**Calculated basal-plane product of resistivity and mean free path, c-axis Drude plasma energy and density of states near the Fermi level of crystals that contain indium**

In the unnamed code, with r2SCAN, the basal-plane product of resistivity and mean free path, c-axis Drude plasma energy and density of states near the Fermi level were calculated for 8 crystals that contain indium, and the table reports the results. Relaxation of the crystal structures had been done beforehand with PBEsol. From the formula alone follows the mean atomic mass, which is therefore not a calculated quantity.

| crystal | structure | basal-plane product of resistivity and mean free path (×10⁻¹⁶ Ω m²) | c-axis Drude plasma energy (eV) | mean atomic mass (u) | DOS within 0.2 eV of the Fermi level (states/eV per atom) |
|---|---|---|---|---|---|
| Li3In2 | R-3m | 14.907 | 4.8 | 50.1 | 0.20 |
| Ti2InCu | I4/mmm | 5.734 | 4.2 | 68.5 | 1.16 |
| Zn3In2 | R-3m | 9.809 | 7.4 | 85.2 | 0.26 |
| In2CuRh | P4/mmm | 13.203 | 6.5 | 99.0 | 0.43 |
| ZnInSb | P4/nmm | 11.806 | 3.8 | 100.7 | 0.33 |
| In3Ag | P-6m2 | 8.643 | 8.9 | 113.1 | 0.37 |
| In5Sn | R32 | 7.666 | 8.8 | 115.5 | 0.45 |
| InAuPd2Sn2 | P-3m1 | 9.652 | 6.8 | 127.0 | 0.36 |

- Of all entries, Li3In2 shows the largest basal-plane product of resistivity and mean free path and Ti2InCu the smallest, with 14.907 ×10⁻¹⁶ Ω m² and 5.734 ×10⁻¹⁶ Ω m² respectively.
- In general, a larger basal-plane product of resistivity and mean free path goes with a lower density of states near the Fermi level in this table.
- Compare In2CuRh and Zn3In2. Although the basal-plane product of resistivity and mean free path of In2CuRh is larger (13.203 ×10⁻¹⁶ Ω m² against 9.809 ×10⁻¹⁶ Ω m²), its density of states near the Fermi level (0.43 states/eV per atom) is higher than the 0.26 states/eV per atom of Zn3In2.